Each of the 16 crystals that contain zinc in the table was calculated with MACE-MPA-0 in MACE 0.3.16, and the rows give the resulting mean nearest-neighbour distance, density and formation energy.

```
crystal        structure  mean nearest-neighbour distance (Å)  density (g/cm³)  formation energy (eV/atom)
La2ZnO4           I4/mmm                               2.1461             6.88                       -2.90
ZrZnB2O6             R-3                               1.5396             4.40                       -2.64
Zn4Si2GeSnO12         R3                               1.9109             5.67                       -1.92
ZnGe2SnO7             C2                               1.8159             5.25                       -1.75
Ba2ZnCdSe2O2          Pm                               2.3659             5.49                       -1.64
K2ZnO2              Immm                               2.2814             3.20                       -1.28
ZnTeO4              Pnma                               1.8804             4.96                       -1.14
EuZn2P2            P-3m1                               2.5618             5.77                       -0.75
Zn3CdSe4            P3m1                               2.5124             5.13                       -0.69
Zn5Te2SeS2        C222_1                               2.4799             4.91                       -0.63
MgZn3Te4              Cm                               2.7030             4.87                       -0.59
ZnBeTeSe              P1                               2.3915             5.01                       -0.52
HgZnTe2             P3m1                               2.7379             6.51                       -0.32
ThZn2             P6/mmm                               2.8223             9.42                       -0.28
CeZn5             P6/mmm                               2.7094             7.29                       -0.25
SrZnH4            P4/mmm                               2.1437             3.74                       -0.01
```

The formation energy and the mean nearest-neighbour distance move mostly in the same direction: a higher formation energy usually goes with a larger mean nearest-neighbour distance. The tendency does not hold for SrZnH4 compared with EuZn2P2. With -0.01 eV/atom its formation energy is higher than the -0.75 eV/atom of EuZn2P2, while its mean nearest-neighbour distance of 2.1437 Å is smaller than 2.5618 Å. No crystal here exceeds SrZnH4 in formation energy, which reaches -0.01 eV/atom, and none falls below La2ZnO4, which comes to -2.90 eV/atom. If only the 7 crystals that contain oxygen are taken, the mean formation energy is -1.90 eV/atom. For the crystals that remain it is -0.45 eV/atom.

Whether each of these crystals can actually be made is not something these calculations answer. Some of them exist only on paper.